**Films with (111) faces and their surface energy and mean nearest-neighbour distance**

Listed below are 15 films with (111) faces together with their surface energy and mean nearest-neighbour distance. These values were obtained from calculations with SevenNet-l3i5 performed in SevenNet.

\begin{tabular}{lrrrr}
\hline
crystal & crystal structure & film & surface energy (J/m²) & mean nearest-neighbour distance (Å) \\
\hline
Cu2O(111) & Pn-3m & 4.9 Å & 0.8 & 1.84 \\
CaF2(111) & fluorite & 15.7 Å & 0.4 & 2.37 \\
SnF2(111) & fluorite & 10.0 Å & 0.1 & 2.41 \\
Sc6In2O(111) & Fm-3m & 10.3 Å & 0.9 & 2.42 \\
NiCu3(111) & Cu3Au type & 4.1 Å & 1.4 & 2.45 \\
Ni3Ge(111) & Cu3Au type & 10.2 Å & 1.5 & 2.49 \\
Al2Pt(111) & antifluorite & 10.2 Å & 1.0 & 2.52 \\
NbCo3(111) & Cu3Au type & 12.4 Å & 1.7 & 2.55 \\
VPt3(111) & Cu3Au type & 4.5 Å & 1.3 & 2.62 \\
Rh(111) & fcc & 15.3 Å & 1.6 & 2.70 \\
TiZn3(111) & Cu3Au type & 17.8 Å & 1.2 & 2.73 \\
CdPt3(111) & Cu3Au type & 6.9 Å & 1.3 & 2.77 \\
Rb2TeCl6(111) & Fm-3m & 12.2 Å & 0.0 & 2.79 \\
Mg2Sn(111) & antifluorite & 3.9 Å & 0.4 & 2.88 \\
Au(111) & fcc & 11.8 Å & 0.7 & 2.95 \\
\hline
\end{tabular}

The surface energy was highest for NbCo3(111), at 1.7 J/m², and lowest for Rb2TeCl6(111), at 0.0 J/m². For these crystals, the mean nearest-neighbour distance was not a useful guide to the surface energy, as the two showed no clear relation. The mean nearest-neighbour distance was almost equal for Al2Pt(111) (2.52 Å) and NbCo3(111) (2.55 Å), whereas the surface energy was 1.0 J/m² for the former and 1.7 J/m² for the latter.